**Values of lattice parameter c, volume per atom and band gap in a set of crystals of space group R3 that contain oxygen**

All entries in the table come from rSCAN calculations in VASP and give the lattice parameter c, volume per atom and band gap of 6 crystals of space group R3 that contain oxygen.

| crystal | c (Å) | volume per atom (Å³) | band gap (eV) |
|---|---|---|---|
| Li2BiSbO6 | 14.35 | 11.8 | 2.17 |
| LiTaNbAgO6 | 13.95 | 11.6 | 2.43 |
| LiTa2AgO6 | 13.86 | 11.5 | 2.68 |
| AlGaIn2O6 | 13.57 | 10.6 | 2.85 |
| ScAlGaInO6 | 13.53 | 10.4 | 3.86 |
| Sc2AlGaO6 | 13.46 | 10.2 | 5.39 |

Every crystal takes the same rank in lattice parameter c as in volume per atom.